## Band gap and mean nearest-neighbour distance of crystals that contain arsenic

The table gives calculated band gap and mean nearest-neighbour distance for 10 crystals that contain arsenic. The calculations were done in SIESTA at the RPBE level.

```
crystal      structure  band gap (eV)  mean nearest-neighbour distance (Å)
AlAs          wurtzite          1.774                                 2.50
Al3As2P           Imm2          1.620                                 2.44
Al4AsP3             Cm          1.607                                 2.41
Al5As3P2           R3m          1.556                                 2.45
GaAlAs2            R3m          0.704                                 2.51
Al4AsP3           R-3m          0.000                                 2.55
AlIn2As3          P3m1          0.000                                 2.61
GaIn2As2P         P3m1          0.000                                 2.57
Al2Ga2BiAs3         Pm          0.000                                 2.55
BaCo2As2        I4/mmm          0.000                                 2.59
```

In general, the band gap goes down as the mean nearest-neighbour distance goes up, although not in every case. AlAs and Al4AsP3 (Cm) depart from this pattern. The mean nearest-neighbour distance is larger for AlAs (2.50 Å) than for Al4AsP3 (Cm) (2.41 Å), yet the band gap of AlAs, at 1.774 eV, is larger than the 1.607 eV found for Al4AsP3 (Cm). For the 3 crystals in the table that contain gallium, the mean band gap comes to 0.235 eV. For all the others it is 0.937 eV.